# Band gap and effective electron mass for a set of crystals that contain strontium

I calculated band gap and effective electron mass for 6 crystals that contain strontium with PBEsol, using Elk. The results are collected in the table below. I took the crystal structures from a previous relaxation with r2SCAN. The mean atomic mass is not a result of the calculations. It follows directly from the formula.

| crystal | structure | band gap (eV) | electron mass (mₑ) | mean atomic mass (u) |
|---|---|---|---|---|
| SrZrO3 | cubic perovskite | 3.3 | 0.492 | 45.37 |
| SrHfO3 | cubic perovskite | 3.7 | 0.461 | 62.82 |
| SrS | rock salt | 2.4 | 0.411 | 59.84 |
| SrMg2AsP | P3m1 | 1.3 | 0.370 | 48.43 |
| SrSnO3 | cubic perovskite | 1.3 | 0.195 | 50.87 |
| SrMg2N2 | P-3m1 | 1.8 | 0.194 | 32.85 |

The largest effective electron mass in the table belongs to SrZrO3 (0.492 mₑ), the smallest to SrMg2N2 (0.194 mₑ). The band gap and the effective electron mass tend to rise together: a larger band gap usually comes with a larger effective electron mass. This does not hold for SrMg2N2 and SrMg2AsP. Although SrMg2N2 has the larger band gap (1.8 eV against 1.3 eV), its effective electron mass of 0.194 mₑ is smaller than that of SrMg2AsP, 0.370 mₑ.